### Computed values of effective electron mass and mean nearest-neighbour distance for sheets that contain selenium

For 10 sheets that contain selenium, the effective electron mass and mean nearest-neighbour distance were obtained from PBE+D3(BJ) calculations carried out with Quantum ESPRESSO 7.5, and the results are collected in the following table.

<table>
<tr><th>crystal</th><th>form</th><th>electron mass (mₑ)</th><th>mean nearest-neighbour distance (Å)</th></tr>
<tr><td>Bi2Te2Se</td><td>single layer</td><td>0.094</td><td>3.0198</td></tr>
<tr><td>BiSbTe2Se</td><td>single layer</td><td>0.096</td><td>3.0086</td></tr>
<tr><td>Bi2TeSe2</td><td>single layer</td><td>0.098</td><td>2.9412</td></tr>
<tr><td>Bi2Se3</td><td>2 layers</td><td>0.103</td><td>2.9025</td></tr>
<tr><td>Sb2TeSeS</td><td>2 layers</td><td>0.117</td><td>2.8255</td></tr>
<tr><td>In2TeSe</td><td>single layer</td><td>0.175</td><td>2.7527</td></tr>
<tr><td>SnSe2</td><td>single layer</td><td>0.326</td><td>2.7290</td></tr>
<tr><td>InSe</td><td>2 layers</td><td>0.155</td><td>2.6806</td></tr>
<tr><td>SnSeS</td><td>2 layers</td><td>0.341</td><td>2.6436</td></tr>
<tr><td>In2SeS</td><td>2 layers</td><td>0.172</td><td>2.5958</td></tr>
</table>

A larger effective electron mass is usually accompanied by a smaller mean nearest-neighbour distance in this table. Not every pair follows the trend. In2TeSe, whose effective electron mass is larger than that of InSe (0.175 mₑ versus 0.155 mₑ), has a mean nearest-neighbour distance of 2.7527 Å, which is larger than the 2.6806 Å found for InSe. The effective electron mass is largest for SnSeS, with 0.341 mₑ, and smallest for Bi2Te2Se, with 0.094 mₑ. For the 4 crystals that contain bismuth, the effective electron mass averages 0.098 mₑ. The other crystals have a mean value of 0.214 mₑ.